### Point defects in crystals that contain sulfur: change in volume per atom and substitution energy

This log entry collects the change in volume per atom and substitution energy of 7 point defects in crystals that contain sulfur, calculated at the PBEsol level in the unnamed code.

| crystal | crystal structure | defect | change in volume (%) | substitution energy (eV) |
|---|---|---|---|---|
| Pb5Te2Se2S | R3m | As-doped, cell of 30 atoms | -1.8 | 1.228 |
| MnZnS2 | P4/mmm | Cu-doped, cell of 32 atoms | -0.6 | 0.294 |
| Mg4TeS3 | Pm | Sb-doped, cell of 32 atoms | -0.1 | 2.071 |
| Cu2AgPS4 | Pmn2_1 | Se-doped, cell of 32 atoms | 1.2 | 0.415 |
| Mg2Pb4Se3S3 | Cm | Sb-doped, cell of 24 atoms | 1.6 | 2.097 |
| AlAgS2 | P3m1 | Sn-doped, cell of 36 atoms | 2.4 | 2.337 |
| Nb3S4 | P6_3/m | Te-doped, cell of 28 atoms | 3.8 | 2.602 |

There is a general tendency for a higher substitution energy to come with a larger change in volume per atom. Compared with Cu-doped MnZnS2, As-doped Pb5Te2Se2S has a higher substitution energy, 1.228 eV against 0.294 eV, and nevertheless a smaller change in volume per atom, -1.8 % against -0.6 %. Te-doped Nb3S4 has the largest change in volume per atom of the set, 3.8 %, while the smallest change in volume per atom is that of As-doped Pb5Te2Se2S, -1.8 %. For the defect energies, atoms are exchanged with the pure elements and the defects are neutral.